Results for crystals with the Heusler structure: bulk modulus, Debye temperature, elastic constant C11 and entropy at 298 K

The bulk modulus, Debye temperature, elastic constant C11 and entropy at 298 K of 10 crystals with the Heusler structure were computed with PET-OMAD-S. UPET was used for all runs, and the table shows the results.

| crystal | bulk modulus (GPa) | elastic Debye temperature (K) | C11 (GPa) | entropy at 298 K (J/(K·mol of atoms)) |
|---|---|---|---|---|
| VGaFe2 | 230.08 | 549.4 | 363.39 | 24 |
| Al2CoCu | 153.52 | 446.4 | 179.12 | 27 |
| LiCu2Si | 108.32 | 430.0 | 132.36 | 28 |
| ScGaCu2 | 108.57 | 308.8 | 131.60 | 36 |
| TaNbMo2 | 207.80 | 282.8 | 317.72 | 32 |
| HfInCu2 | 125.89 | 278.4 | 163.21 | 39 |
| LuNi2Sn | 126.01 | 266.9 | 171.91 | 41 |
| ScInPd2 | 125.39 | 265.8 | 147.67 | 39 |
| LiIn2Pt | 94.24 | 211.6 | 105.63 | 38 |
| HfAlPd2 | 158.10 | 199.9 | 186.01 | 41 |

In general, a higher bulk modulus goes with a higher elastic constant C11. ScGaCu2 and LiCu2Si break the tendency. With 108.57 GPa, ScGaCu2 has a higher bulk modulus than LiCu2Si, which has 108.32 GPa. Yet the elastic constant C11 of ScGaCu2, 131.60 GPa, is lower than that of LiCu2Si, 132.36 GPa. The mean elastic constant C11 is 138.84 GPa for the 3 crystals that contain indium, and 211.73 GPa for the others.